For 13 crystals that contain tungsten, we calculate the Fermi velocity and density of states near the Fermi level with PBE, running the calculations in FLEUR, and collect the results in the table below. All calculations start from crystal structures that PBEsol has already relaxed. One column, the mean atomic mass, stands apart: the formula determines it, not the calculations.

```
crystal,mean Fermi velocity (×10⁵ m/s),mean atomic mass (u),DOS within 0.2 eV of the Fermi level (states/eV per atom)
MnWSi2 (Amm2),2.59,73.74,0.7
WMoN2 (P-3m1),7.38,76.95,0.4
TaWN2 (Pmm2),5.12,98.20,0.4
AlWMo (I4mm),3.55,102.26,0.8
WSi (WC type),4.88,105.96,0.3
WMo3 (P2/m),7.07,117.92,0.6
MnW (Cmmm),4.57,119.39,0.9
CoNiPtW (Pmmm),2.21,124.14,1.3
TaWN (P3m1),6.23,126.27,0.6
NbW (P2_1/m),6.50,138.37,0.6
PtRu2W (Heusler),3.84,145.26,1.0
TiTaW2 (P4mm),4.39,149.12,1.1
NbW2 (P-3m1),8.04,153.53,0.4
```

Crystals with a higher density of states near the Fermi level mostly have a lower Fermi velocity. Compare WMo3 with WSi. The density of states near the Fermi level is higher for WMo3, 0.6 states/eV per atom against 0.3 states/eV per atom, and still the Fermi velocity of WMo3 is higher: 7.07 ×10⁵ m/s against 4.88 ×10⁵ m/s.

Among the crystals, 3 contain nitrogen. Their mean density of states near the Fermi level is 0.5 states/eV per atom, against 0.8 states/eV per atom for all the others. CoNiPtW has the highest density of states near the Fermi level in the table, 1.3 states/eV per atom, while WSi has the lowest, 0.3 states/eV per atom.